For 11 crystals that contain germanium, the mean nearest-neighbour distance, density and minimum direct gap below were calculated with r2SCAN+rVV10 in VASP 6.6.1. The mean atomic mass is not a calculated result. It follows from the formula.

```
crystal     structure  mean nearest-neighbour distance (Å)  density (g/cm³)  minimum direct gap (eV)  mean atomic mass (u)
GeH4       P2_12_12_1                                 1.52              2.1                     6.34                 15.33
Si7Ge            P3m1                                 2.36              2.7                     1.19                 33.65
Ca3GeO          Pm-3m                                 2.55              3.3                     0.22                 41.77
GeS              P3m1                                 2.41              3.7                     2.09                 52.34
SiGe2Sn         P-4m2                                 2.48              4.9                     0.38                 73.01
Sc4GeTe6S       P-3m1                                 2.85              5.2                     0.87                 87.51
CdGe2I6         P-3m1                                 3.00              5.2                     2.36                113.23
Ge4Te3S            Pm                                 2.67              5.6                     0.24                 88.17
GeO2             Pbcn                                 1.87              6.3                     2.64                 34.88
WGeO4            Pnna                                 1.86              6.9                     1.46                 53.41
Ru2SiGe          P2_1                                 2.41              9.2                     0.33                 75.71
```

Crystals with a higher mean atomic mass mostly have a larger mean nearest-neighbour distance. The tendency does not hold for Ru2SiGe against Ca3GeO. With a mean atomic mass of 75.71 u against 41.77 u, Ru2SiGe still has a mean nearest-neighbour distance of 2.41 Å, which is smaller than the 2.55 Å of Ca3GeO.

Another exception follows from WGeO4 and Si7Ge. Although WGeO4 has a higher mean atomic mass (53.41 u, against 33.65 u for Si7Ge), its mean nearest-neighbour distance is smaller: 1.86 Å against 2.36 Å. At 3.00 Å, the mean nearest-neighbour distance of CdGe2I6 is the largest. At 1.52 Å, that of GeH4 is the smallest.